Crystals that contain rubidium compared by density and volume per atom

For 9 crystals that contain rubidium, the density and volume per atom were calculated with CHGNet 0.3.0, using the chgnet package. The results are collected in the table that follows. The mean atomic mass in the table is not a result of the calculations. It follows directly from the chemical formula.

```
crystal       structure  density (g/cm³)  mean atomic mass (u)  volume per atom (Å³)
RbAu          CsCl type            6.297                 141.2                 37.24
Rb2PtS2            Immm            5.178                  86.0                 27.59
Rb2S       antifluorite            2.822                  67.7                 39.82
CsRbBi2F8          P2/m            5.577                  65.7                 19.56
Rb2TaNbO6          Pmm2            6.405                  54.1                 14.02
RbCuCl3        P6_3/mmc            3.289                  51.1                 25.78
RbNiCl3        P6_3/mmc            3.241                  50.1                 25.67
Rb2CoF6           Fm-3m            3.578                  38.2                 17.73
Rb2KFeF6          Fm-3m            3.421                  38.0                 18.44
```

The spread in volume per atom is bounded by Rb2TaNbO6, at 14.02 Å³, and Rb2S, at 39.82 Å³. A larger volume per atom usually goes along with a higher mean atomic mass, although the pattern is not strict. The tendency does not hold everywhere. For RbCuCl3, the volume per atom is 25.78 Å³, above the 19.56 Å³ of CsRbBi2F8, but the mean atomic mass of RbCuCl3, 51.1 u, is lower than that of CsRbBi2F8, 65.7 u. The 3 crystals that contain fluorine have a mean volume per atom of 18.58 Å³, the others one of 28.35 Å³.